The table lists the volume per atom and density of 20 crystals that contain magnesium, calculated with r2SCAN+rVV10 in the unnamed code. The mean atomic mass was not calculated with the method above. It follows from the chemical formula.

```
crystal          structure  volume per atom (Å³)  density (g/cm³)  mean atomic mass (u)
MgO              rock salt                   9.2             3.62                 20.15
MgO2                  Pa-3                   9.3             3.34                 18.77
MgH2                rutile                  10.0             1.46                  8.77
MgO                   Cmcm                  10.7             3.12                 20.15
MgH2            CdCl2 type                  11.0             1.33                  8.77
CaMgF4                R-3m                  11.5             3.37                 23.40
MgO                 P6_3mc                  11.8             2.84                 20.15
MgB              CsCl type                  12.0             2.44                 17.56
Mg3PbO4                 Pm                  13.7             5.20                 43.01
MgHg2O3               Cmmm                  15.7             8.33                 78.91
Mg2CdS3               Immm                  18.4             3.86                 42.87
MgSiS3    cubic perovskite                  18.5             2.66                 29.71
MgSe             rock salt                  20.3             4.22                 51.64
MgSe2                 Pa-3                  22.3             4.53                 60.75
MgS                 P6_3mc                  22.5             2.08                 28.18
MgS            zinc blende                  22.5             2.08                 28.18
MgSe           zinc blende                  26.0             3.29                 51.64
MgPb2Se3              Cmmm                  31.8             5.89                112.60
MgI2             CdI2 type                  34.2             4.50                 92.70
MgSnSb2              P-4m2                  34.2             4.69                 96.63
```

As a tendency, the density increases with the mean atomic mass, so crystals with a higher mean atomic mass mostly show a higher density. The tendency does not hold for MgS (P6_3mc) and MgO2. Although the mean atomic mass of MgS (P6_3mc) is higher (28.18 u against 18.77 u), its density is lower (2.08 g/cm³ against 3.34 g/cm³). The atoms of MgS (P6_3mc) are heavier on average, yet MgS (P6_3mc) is the less dense of the two. This is because they take up more room, with a volume per atom of 22.5 Å³ against 9.3 Å³ for MgO2. Likewise, MgSiS3 has a higher mean atomic mass than MgO (rock salt) (29.71 u and 20.15 u), while its density is lower, with 2.66 g/cm³ compared with 3.62 g/cm³. Compared with MgO (rock salt), the crystal MgSiS3 has heavier atoms but still the lower density. Its larger volume per atom, 18.5 Å³ against 9.2 Å³, accounts for this.